The table below lists the maximum atomic spin moment, density of states near the Fermi level and defect formation energy of 9 point defects in crystals that contain boron, all calculated with PBE in VASP.

```
crystal    crystal structure                                                    defect  max. spin moment of an atom (μB)  DOS within 0.4 eV of the Fermi level (states/eV per atom)  defect formation energy (eV)
Mg3FeB8                 Cmmm                Mg vacancy (site 1 of 2), cell of 23 atoms                              1.72                                                      0.325                         1.934
TiMn2B6                 R-3m                          H interstitial, cell of 37 atoms                              1.98                                                      0.443                         1.862
AlFe2B2                 Cmmm                       Fe-on-Al antisite, cell of 25 atoms                              2.60                                                      0.511                         0.685
FeNiB2                Pmn2_1  B vacancy (next to 2 B, 3 Fe and 4 Ni), cell of 31 atoms                              1.19                                                      0.535                         0.945
Fe2CoNiB4                 Pm                       Fe-on-Ni antisite, cell of 32 atoms                              1.18                                                      0.627                        −0.029
FeCoB2                Pmn2_1          Co-on-B antisite (site 2 of 2), cell of 32 atoms                              1.61                                                      0.723                         3.232
FeB                     Pnma                              Fe vacancy, cell of 31 atoms                              1.55                                                      0.738                         1.640
Co23B6                 Fm-3m                               B vacancy, cell of 28 atoms                              1.92                                                      1.151                         1.030
Mn2Co21B6              Fm-3m        Mn-on-Co antisite (12-fold site), cell of 29 atoms                              3.02                                                      1.192                        −0.037
```

Maximum atomic spin moment and defect formation energy don't seem to be connected in any obvious way here. The largest maximum atomic spin moment in the table belongs to the Mn-on-Co antisite in Mn2Co21B6 (3.02 μB). The smallest belongs to the Fe-on-Ni antisite in Fe2CoNiB4 (1.18 μB). Splitting the table helps here: 6 crystals contain iron, with a mean maximum atomic spin moment of 1.64 μB, while the others average 2.31 μB. The defects are neutral, and their energies are for atoms exchanged with the pure elements.